I ran r2SCAN calculations in VASP for 11 films with (010) faces that contain silicon, and the table below gives the density of states near the Fermi level and work function that came out of them. I should add that the structures used here had already been relaxed with PBEsol.

| crystal | crystal structure | film | DOS within 0.2 eV of the Fermi level (states/eV per atom) | work function (eV) |
|---|---|---|---|---|
| NiSi2P3(010) | – | 11 Å, P at the surface | 0.40 | 5.72 |
| CoNiSiGe(010) | Pmn2_1 | 5.3 Å | 0.99 | 4.84 |
| TiPdSi2(010) | Pmn2_1 | 11.4 Å | 0.55 | 4.62 |
| NbW2MoSi8(010) | Cmmm | 11.9 Å | 0.38 | 4.53 |
| HfTiSi4(010) | Amm2 | 3.6 Å | 0.80 | 4.47 |
| ZrTiSi4(010) | Amm2 | 7.2 Å | 0.60 | 4.42 |
| CoNiSi2(010) | Pmc2_1 | 11.5 Å | 0.44 | 4.17 |
| TiTaSi2(010) | P-6m2 | 8.7 Å | 0.63 | 3.53 |
| HfTaSi(010) | Ima2 | 6.3 Å | 0.88 | 3.50 |
| HfPtSi2(010) | Pmc2_1 | 20.4 Å | 0.49 | 3.50 |
| LaSi(010) | Pnma | 7.9 Å | 0.65 | 2.82 |

As far as this table goes, the density of states near the Fermi level shows no clear dependence on the work function.